Set: 11 crystals that contain silicon. Quantities: densities of states near the Fermi level. Source: r2SCAN calculations in Quantum ESPRESSO 7.5. Before these calculations, the geometries were relaxed with PBE. Mean atomic mass comes from the formula, not from the calculations.

| crystal | DOS within 0.2 eV of the Fermi level (states/eV per atom) | mean atomic mass (u) |
|---|---|---|
| BeSiN2 (P-6m2) | 0.07 | 16.3 |
| SiC (NiAs type) | 0.11 | 20.0 |
| SiC (rock salt) | 0.14 | 20.0 |
| MgSiP2 (P3m1) | 0.08 | 28.6 |
| TiCoNiSi6 (P3m1) | 0.24 | 37.1 |
| Co2NiSi6 (Immm) | 0.21 | 38.3 |
| Ti2TaVSi4 (Pmm2) | 0.48 | 55.0 |
| TaSiC2 (P6_3mc) | 0.35 | 58.3 |
| HfTi2TaSi4 (Pmm2) | 0.53 | 70.9 |
| CoNiPt2Si4 (Pm) | 0.27 | 77.5 |
| WSi2 (P6/mmm) | 0.40 | 80.0 |

A higher mean atomic mass usually goes with a higher density of states near the Fermi level in this table. Not all pairs follow the trend. CoNiPt2Si4 has a higher mean atomic mass than Ti2TaVSi4 (77.5 u vs. 55.0 u). Its density of states near the Fermi level is lower, though: 0.27 states/eV per atom vs. 0.48 states/eV per atom. Likewise, WSi2 does not follow the tendency when set against HfTi2TaSi4. Its mean atomic mass is 80.0 u, while HfTi2TaSi4 has 70.9 u. So WSi2 has the higher mean atomic mass. Its density of states near the Fermi level of 0.40 states/eV per atom is still lower than the 0.53 states/eV per atom of HfTi2TaSi4. Top of the range in density of states near the Fermi level: HfTi2TaSi4, 0.53 states/eV per atom. Bottom: BeSiN2, 0.07 states/eV per atom. Split the table by whether the crystals contain tantalum. The 3 that do have a mean density of states near the Fermi level of 0.45 states/eV per atom. The others have 0.19 states/eV per atom.